Crystals of two elements: electron–phonon coupling constant and maximum zone-centre phonon frequency without LO shift

The table below lists the electron–phonon coupling constant and maximum zone-centre phonon frequency without LO shift of 20 crystals of two elements. All values were calculated with r2SCAN in the unnamed plane-wave code.

```
crystal              electron–phonon coupling λ  max. phonon at Γ, no LO shift (cm⁻¹)
Ta2Ru (I4/mmm)                             1.65                                 204.2
ScRu (CsCl type)                           0.37                                 213.4
CuPt (WC type)                             0.19                                 235.3
PdPt (P4/mmm)                              0.48                                 207.8
V3Co (Pm-3n)                               0.26                                 378.8
NbW (CsCl type)                            0.28                                 232.9
ZnCu (CsCl type)                           0.30                                 208.3
LaB6 (Pm-3m)                               0.22                                1257.8
SnSb (rock salt)                           0.62                                  70.0
YIn3 (Cu3Au type)                          0.50                                 164.3
TiCu (P4/nmm)                              0.31                                 312.6
HfW2 (cubic Laves)                         0.20                                 266.5
NiMo3 (Cu3Au type)                         0.60                                 267.3
YB2 (P6/mmm)                               0.41                                 603.5
TaBe2 (cubic Laves)                        0.30                                 657.3
TaNb (Cmmm)                                1.26                                 168.2
NaIn2 (cubic Laves)                        1.23                                 186.8
NbSi2 (I4/mmm)                             0.32                                 333.0
NiB (Cmcm)                                 0.23                                 795.9
HfMo2 (cubic Laves)                        0.28                                 334.1
```

- The electron–phonon coupling constant spans a range from 0.19 for CuPt up to 1.65 for Ta2Ru, which mark the smallest and largest values in the set.
- Looking down the table, you will see that a lower maximum zone-centre phonon frequency without LO shift mostly comes with a larger electron–phonon coupling constant, although not in every case.
- The trend does not hold for TaBe2 compared with CuPt. Although TaBe2 has the larger electron–phonon coupling constant, 0.30 against 0.19, its maximum zone-centre phonon frequency without LO shift of 657.3 cm⁻¹ is higher than the 235.3 cm⁻¹ of CuPt.
- Averaged over the 3 crystals that contain tantalum, the electron–phonon coupling constant is 1.07, compared with 0.40 for the rest.